**Calculated Debye temperature, bulk modulus and elastic constant C11 of crystals of three elements**

The following table contains the calculated Debye temperature, bulk modulus and elastic constant C11 for 13 crystals of three elements. All values were obtained with PET-OMat-S in UPET.

```
crystal            elastic Debye temperature (K)  bulk modulus (GPa)  C11 (GPa)
Nb3CN2 (I4/mmm)                            626.1              274.21        476
Al3Ni2Ru (P4/mmm)                          527.1              166.74        242
Ta2NbCo9 (P-3m1)                           464.2              217.22        402
GaNi6Si2 (P-62m)                           459.6              186.61        307
NbNiGe (P6_3mc)                            412.2              166.79        279
TiCr2Mo (Heusler)                          376.3              200.82        310
Co2NiMo2 (I4/mmm)                          360.1              222.47        368
MnGa2Cu (P4/mmm)                           338.5              111.32        189
Ni2PdPt (P4mm)                             331.0              198.85        307
AlIn2As3 (P-3m1)                           223.2               62.31         90
Ni2AgTe4 (spinel)                          189.6               61.06         83
Ga2PbH2 (P-3m1)                            156.8               39.86         78
CdSnSb2 (P3m1)                             152.1               35.33         57
```

A tendency was seen for the bulk modulus to be higher in crystals with a higher elastic constant C11. For Ta2NbCo9 and Co2NiMo2, the relation was reversed: Ta2NbCo9 had the higher elastic constant C11 (402 GPa, compared with 368 GPa), yet its bulk modulus (217.22 GPa) was lower than that of Co2NiMo2 (222.47 GPa).